### Band gaps in a set of crystals that contain phosphorus

For 15 crystals that contain phosphorus, the band gaps were calculated with B1WC using VASP, and the results are collected in the table below. The geometries used here are not relaxed with the same method as the properties. They come from an earlier relaxation with r2SCAN. Unlike the other columns, the mean atomic mass is taken from the formula rather than from the calculations.

| crystal | structure | band gap (eV) | mean atomic mass (u) |
|---|---|---|---|
| Ba2AuP | Heusler | 1.176 | 125.7 |
| Sr2AuP | Heusler | 1.087 | 100.8 |
| In3SbP2 | I-4m2 | 0.568 | 88.0 |
| In6SbAsP4 | C222 | 0.742 | 84.1 |
| Ca2AuP | Heusler | 0.834 | 77.0 |
| AlIn2SbP2 | P3m1 | 0.975 | 73.4 |
| Al2InBiP2 | Cm | 1.197 | 73.3 |
| GaIn3P4 | P3m1 | 1.311 | 67.3 |
| AlIn2AsP2 | P3m1 | 1.800 | 65.6 |
| Al2InSbP2 | Cm | 1.794 | 58.7 |
| Al2InAsP2 | I-4m2 | 2.251 | 50.9 |
| Al2InAsP2 | Cm | 2.265 | 50.9 |
| Al2GaAsP2 | I-4m2 | 2.246 | 43.4 |
| Al2BAsP2 | I-4m2 | 1.581 | 33.6 |
| BP | R-3m | 1.574 | 20.9 |

As a rule, though not without exceptions, the crystals with a larger band gap are those with a lower mean atomic mass. Al2InAsP2 (I-4m2) and BP illustrate an exception: the band gap of Al2InAsP2 (I-4m2) (2.251 eV) is larger than that of BP (1.574 eV), but the mean atomic mass of Al2InAsP2 (I-4m2) (50.9 u) is higher than that of BP (20.9 u).

Along the series Ca2AuP 0.834 eV, Sr2AuP 1.087 eV, Ba2AuP 1.176 eV, in which a single element is replaced by the one below it in the same group, the band gap rises at every step. At 2.265 eV, the band gap of Al2InAsP2 (Cm) exceeds that of every other entry, and at 0.568 eV, the band gap of In3SbP2 is below all the rest.